The table lists the band gaps of 9 crystals that contain selenium, calculated with optB88-vdW in SIESTA. The calculations start from structures relaxed earlier with r2SCAN+rVV10. Only the mean atomic mass is taken directly from the formula. Whether every one of these crystals can be made is not settled by such calculations. Some exist only on paper.

```
crystal	band gap (eV)	mean atomic mass (u)
In8WSe6S (P3m1)	0.00	100.5
CuSe (P4/nmm)	0.00	71.3
NiSe (P4/nmm)	0.00	68.8
Mo2TeSe2S (P3m1)	0.46	84.9
Ge2TeSe (Pmc2_1)	0.63	88.0
WMoTe3Se (P2_1/m)	0.77	123.6
W2Mo2TeSe7 (Cm)	0.91	103.3
Ge4Sn4Se7S (P1)	0.94	84.4
ZnSe (P4/nmm)	1.81	72.2
```

No clear relation between band gap and mean atomic mass emerges from the table.